Crystals that contain silicon: computed effective hole mass and volume per atom

We calculated effective hole mass and volume per atom for 9 crystals that contain silicon with rSCAN in VASP, and the results are collected in the table below.

| crystal | structure | hole mass (mₑ) | volume per atom (Å³) |
|---|---|---|---|
| Ti4PdPt3Si4 | P-43m | 0.75 | 16.774 |
| Hf3Si5C8 | P-4 | 0.89 | 12.219 |
| Si3N4 | P6_3/m | 1.02 | 10.347 |
| Si3GeO8 | C2/m | 1.25 | 8.129 |
| Si2GeSnO8 | Immm | 1.34 | 9.204 |
| Al2Si2O7 | Fd-3m | 1.45 | 8.209 |
| TiSi2GeO8 | P3m1 | 1.91 | 19.412 |
| V2Si2O7 | Fd-3m | 2.89 | 8.574 |
| SiO2 | I-42d | 3.37 | 14.874 |

Of all the crystals listed, TiSi2GeO8 has the largest volume per atom (19.412 Å³) and Si3GeO8 the smallest (8.129 Å³). We could not find any clear link between effective hole mass and volume per atom in these results.